**Band gap and minimum optical phonon frequency for a set of crystals that contain gallium**

The band gap and minimum optical phonon frequency given below were computed for 10 crystals that contain gallium at the r2SCAN level, with the unnamed code used for all runs.

| crystal | band gap (eV) | min. optical phonon at Γ (cm⁻¹) |
|---|---|---|
| GaIn3AsN3 (P3m1) | 0.000 | 36 |
| GaIn2As2N (I-4m2) | 0.000 | 59 |
| AlGaIn2AsN3 (Cm) | 0.000 | 57 |
| GaInTe2 (P4/mmm) | 0.000 | 31 |
| Ga3InBAs5 (R3m) | 0.000 | 40 |
| GaIn2As2P (P3m1) | 0.149 | 32 |
| ZnGaAgSe3 (Cm) | 0.540 | 35 |
| Al4GaAs5 (I-4) | 1.808 | 109 |
| GaAgSnS4 (I-4) | 1.874 | 55 |
| ScGaN2 (Pmmn) | 1.883 | -70 |

- Within this table, band gap cannot be predicted from minimum optical phonon frequency in any evident way.
- The highest minimum optical phonon frequency in the table is found for Al4GaAs5 (109 cm⁻¹), and the lowest minimum optical phonon frequency for ScGaN2 (-70 cm⁻¹).
- A mean minimum optical phonon frequency of 56 cm⁻¹ is obtained for the 6 crystals that contain arsenic, compared with 13 cm⁻¹ for the others.

For the phonon frequencies in the table, the convention is followed that imaginary values are given as negative. An imaginary frequency shows that this form of the structure is not stable. Calculations of this type do not establish that the crystals can be made, and a number of them exist only on paper.